# Overview of defect formation energy, maximum shift of a host atom and density of states near the Fermi level in point defects in crystals that contain silicon

All 16 point defects in crystals that contain silicon in the table were calculated in the unnamed code with PBE, and the defect formation energy, maximum shift of a host atom and density of states near the Fermi level given are the resulting values.

```
crystal     crystal structure                                                defect  defect formation energy (eV)  max. shift of a host atom (Å)  DOS within 0.4 eV of the Fermi level (states/eV per atom)
PdPtSi                  P-62m  Si vacancy (next to 6 Pd and 3 Pt), cell of 26 atoms                         2.775                            0.2                                                        0.4
NbReSi                  P-62m            Si vacancy (6-fold site), cell of 26 atoms                         1.454                            0.1                                                        0.4
TiMo2Si6                 C222                          Ti vacancy, cell of 35 atoms                         3.054                            0.1                                                        0.3
CoNiSi4                  R-3m                   Si-on-Co antisite, cell of 36 atoms                         3.381                            0.2                                                        0.3
Si9C                    I-4m2                           C vacancy, cell of 49 atoms                         0.165                            0.4                                                        0.1
NiPdSi2                Pmn2_1            Si vacancy (site 2 of 2), cell of 31 atoms                         1.202                            0.2                                                        0.3
Co4NiSi10                C2/m                     Si interstitial, cell of 46 atoms                         2.499                            2.1                                                        0.2
W2Si3Ge                  Amm2                          Ge vacancy, cell of 35 atoms                         1.527                            0.2                                                        0.3
Ti2CoNiSi8               Cmmm                   Si-on-Ti antisite, cell of 24 atoms                         3.535                            0.0                                                        0.4
SiGe4Sn3                 P3m1                   Sn-on-Si antisite, cell of 32 atoms                         0.126                            0.2                                                        0.1
NiPtIr2Si4                 Pm            Si vacancy (site 4 of 4), cell of 31 atoms                         2.954                            0.1                                                        0.3
Co2NiSi6                 Immm                   Si-on-Co antisite, cell of 36 atoms                         3.137                            0.1                                                        0.3
Pt8Si5Ge3                  Pm            Pt vacancy (site 1 of 6), cell of 31 atoms                         1.604                            0.3                                                        0.3
Si4GeSn3                   Cm            Si vacancy (site 2 of 3), cell of 31 atoms                         1.352                            0.5                                                        0.2
SiGe5Sn2                  R3m     Si-on-Ge antisite (site 2 of 5), cell of 32 atoms                         0.141                            0.0                                                        0.1
Si13C3                     Pm                     Cu interstitial, cell of 33 atoms                         0.675                            0.6                                                        0.1
```

The Si-on-Ti antisite in Ti2CoNiSi8 has the highest defect formation energy in the table, at 3.535 eV, while the Sn-on-Si antisite in SiGe4Sn3 has the lowest defect formation energy, at 0.126 eV. Broadly speaking, crystals whose density of states near the Fermi level is higher mostly have a higher defect formation energy too.

Comparing the Si vacancy in NbReSi and the Ti vacancy in TiMo2Si6 shows an exception. The density of states near the Fermi level is higher for the Si vacancy in NbReSi (0.4 states/eV per atom) than for the Ti vacancy in TiMo2Si6 (0.3 states/eV per atom). The defect formation energy, however, is lower for the Si vacancy in NbReSi (1.454 eV) than for the Ti vacancy in TiMo2Si6 (3.054 eV). Averaged over the 4 entries that contain cobalt, the defect formation energy comes to 3.138 eV, against 1.419 eV for the remaining crystals.